Computed volume per atom and Debye temperature of crystals of four elements

Each of the 10 crystals of four elements in the table has been treated with PET-OMat-S in UPET, and the volume per atom and Debye temperature given there are the results of these calculations.

| crystal | structure | volume per atom (Å³) | elastic Debye temperature (K) |
|---|---|---|---|
| Zr4HfC2N3 | R-3m | 12.439 | 607 |
| TaNb7C2N2 | Pm | 14.096 | 442 |
| Lu2WMoO8 | Immm | 12.998 | 438 |
| Na2CoPbO4 | C2/m | 12.522 | 408 |
| MnAlInNi | P4mm | 14.428 | 383 |
| Fe2Ni3Pd2Pt | Pmm2 | 12.944 | 381 |
| Mg3Zn3Se5S | Cm | 24.640 | 264 |
| MgCdSeS | P3m1 | 26.496 | 232 |
| LuScBiP | P2/m | 23.944 | 198 |
| LuScBiP | P2_1/m | 23.884 | 196 |

No crystal in the table exceeds Zr4HfC2N3 in Debye temperature (607 K), and none falls below LuScBiP (P2_1/m) (196 K). Crystals with a higher Debye temperature tend to have a smaller volume per atom. A comparison of TaNb7C2N2 with Na2CoPbO4 runs the other way. With 442 K against 408 K, the Debye temperature of TaNb7C2N2 is higher, while its volume per atom, 14.096 Å³ against 12.522 Å³, is larger.

Whether every crystal listed here can actually be made is not something such calculations reveal, and some are known only on paper.